This table holds transverse speed of sound and lattice parameter a of 12 crystals of the Cu3Au type that contain copper, all worked out by calculation in MACE with MACE-MPA-0.

```
crystal  transverse speed of sound (km/s)  a (Å)
CoCu3                               2.529   3.61
NiCu3                               2.477   3.61
Cu3Ag                               2.152   3.79
Ni3Cu                               3.026   3.55
CuPt3                               2.029   3.89
MnCu3                               2.368   3.70
AlCu3                               2.537   3.68
FeCu3                               2.422   3.66
Cu3Pd                               2.422   3.72
Co3Cu                               3.155   3.55
Cu3Pt                               2.156   3.73
Al3Cu                               2.359   3.91
```

The lowest transverse speed of sound is that of CuPt3, 2.029 km/s. The highest is that of Co3Cu, 3.155 km/s. As a rule, though with exceptions, a crystal with a larger lattice parameter a here has a lower transverse speed of sound. Not every pair follows the tendency. AlCu3 has a larger lattice parameter a than NiCu3 (3.68 Å and 3.61 Å), but its transverse speed of sound is higher (2.537 km/s and 2.477 km/s).